The table below lists the surface energy and mean nearest-neighbour distance of 12 films with (111) faces, all calculated with SevenNet-l3i5 in SevenNet.

| crystal | crystal structure | film | surface energy (J/m²) | mean nearest-neighbour distance (Å) |
|---|---|---|---|---|
| CoSi2(111) | fluorite | 12.4 Å | 1.34 | 2.305 |
| Ni3Pt(111) | Cu3Au type | 6.3 Å | 1.98 | 2.546 |
| ThTl3(111) | Cu3Au type | 8.2 Å | 0.44 | 3.327 |
| Ni(111) | fcc | 6.0 Å | 1.93 | 2.470 |
| Al3Rh(111) | Cu3Au type | 6.7 Å | 0.72 | 2.643 |
| LaSn3(111) | Cu3Au type | 5.6 Å | 0.35 | 3.126 |
| NiSi2(111) | fluorite | 6.2 Å | 1.13 | 2.324 |
| TiZn3(111) | Cu3Au type | 4.5 Å | 1.18 | 2.656 |
| Au(111) | fcc | 4.7 Å | 0.79 | 2.933 |
| CdPt3(111) | Cu3Au type | 9.2 Å | 1.28 | 2.815 |
| Au3Pt(111) | Cu3Au type | 4.7 Å | 0.94 | 2.753 |
| TiCo3(111) | Cu3Au type | 8.2 Å | 1.78 | 2.497 |

For surface energy, the extremes are Ni3Pt(111) (1.98 J/m²), with the highest value, and LaSn3(111) (0.35 J/m²), with the lowest value. Crystals with a higher surface energy tend to have a smaller mean nearest-neighbour distance, though there are exceptions.

Exceptions exist. For Ni3Pt(111), the surface energy is 1.98 J/m² and the mean nearest-neighbour distance 2.546 Å, for CoSi2(111) they are 1.34 J/m² and 2.305 Å, so the surface energy of Ni3Pt(111) is higher while its mean nearest-neighbour distance is larger. Likewise, the surface energy of CdPt3(111) (1.28 J/m²) is higher than that of Al3Rh(111) (0.72 J/m²), yet the mean nearest-neighbour distance of CdPt3(111) is larger, at 2.815 Å against 2.643 Å.